For each of 14 point defects in crystals that contain nitrogen, the table shows the outward shift of the neighbours and maximum shift of a host atom. These are calculated values (CHGNet 0.3.0, the chgnet package).

```
crystal,crystal structure,defect,mean outward shift of neighbours (Å),max. shift of a host atom (Å)
Al3GaIn2N6,Cm,"N vacancy (next to 3 Al and 1 In), cell of 35 atoms",0.20,0.28
GaIn2N3,P3m1,"In vacancy (site 3 of 4), cell of 35 atoms",0.12,0.51
ScN,I4/mmm,"Sc vacancy, −3% biaxial strain in the (001) plane, cell of 31 atoms",0.10,0.15
ZrHfTi2N2,Cmmm,"Hf vacancy, cell of 23 atoms",0.09,0.09
Y2Sc2InN5,R3m,"Y-on-Sc antisite (site 1 of 2), cell of 30 atoms",0.08,0.09
YSc4N5,C2/m,"Y-on-Sc antisite (site 2 of 2), cell of 30 atoms",0.08,0.08
AlIn3N4,P3m1,"In vacancy (site 3 of 3), cell of 31 atoms",0.06,0.17
Sc3InN4,Pmm2,"In-on-Sc antisite (site 2 of 3), cell of 32 atoms",0.06,0.07
Y2Sc2AlPN4,Imm2,"Sc vacancy (6-fold site), cell of 29 atoms",0.01,0.52
ZnSiN2,R3m,"Zn vacancy, cell of 27 atoms",0.01,0.09
Ta2Nb3N5,P-6m2,"N vacancy (next to 6 Ta), cell of 39 atoms",0.00,0.01
Si3Ge3N8,Pm,"Ge vacancy (site 1 of 3), cell of 27 atoms",-0.11,0.19
Si4GeSnN8,Pm,"N-on-Si antisite (site 4 of 4), cell of 28 atoms",-0.13,0.78
Sc2Al2InN5,R3m,"N-on-Sc antisite (site 1 of 2), cell of 40 atoms",-0.19,0.50
```

Knowing the maximum shift of a host atom of a crystal in this table says little about its outward shift of the neighbours. The N vacancy in Al3GaIn2N6 has the largest outward shift of the neighbours in the table, at 0.20 Å. The N-on-Sc antisite in Sc2Al2InN5 has the smallest outward shift of the neighbours, at -0.19 Å.